This table holds the minimum direct gap, volume per atom and density that I calculated for 12 crystals that contain gallium. The calculations were done with vdW-DF3-opt1 in Quantum ESPRESSO 7.5.

| crystal | structure | minimum direct gap (eV) | volume per atom (Å³) | density (g/cm³) |
|---|---|---|---|---|
| GaN | rock salt | 2.6 | 9.50 | 7.32 |
| GaN | NiAs type | 1.5 | 9.74 | 7.14 |
| Ga2O3 | C2/m | 2.2 | 10.62 | 5.86 |
| GaN | wurtzite | 1.8 | 11.46 | 6.06 |
| ZnGaNO | Pmc2_1 | 1.2 | 11.66 | 5.88 |
| GaN | P4_2/mnm | 1.8 | 12.00 | 5.79 |
| Al3GaOs2 | C2 | 0.9 | 14.02 | 10.48 |
| AgGaS2 | P3m1 | 1.0 | 18.64 | 5.38 |
| AgGaS2 | R3m | 0.7 | 18.84 | 5.33 |
| GaAs | zinc blende | 0.4 | 22.58 | 5.32 |
| GaAlAs2 | I-42d | 1.0 | 22.98 | 4.45 |
| Ga2TeSeS | Cc | 1.7 | 26.52 | 4.74 |

- The largest volume per atom in the table belongs to Ga2TeSeS (26.52 Å³), the smallest to GaN (rock salt) (9.50 Å³).
- As a rule, the density is lower where the volume per atom is larger, though not in every case.
- This does not hold for Al3GaOs2 and Ga2O3. Although Al3GaOs2 has the larger volume per atom (14.02 Å³ against 10.62 Å³), its density of 10.48 g/cm³ is higher than that of Ga2O3, 5.86 g/cm³.
- Why is Al3GaOs2 denser than Ga2O3 when its volume per atom is larger? Its atoms are heavier on average, at 88.5 u compared with 37.5 u, and density is mean atomic mass over volume per atom.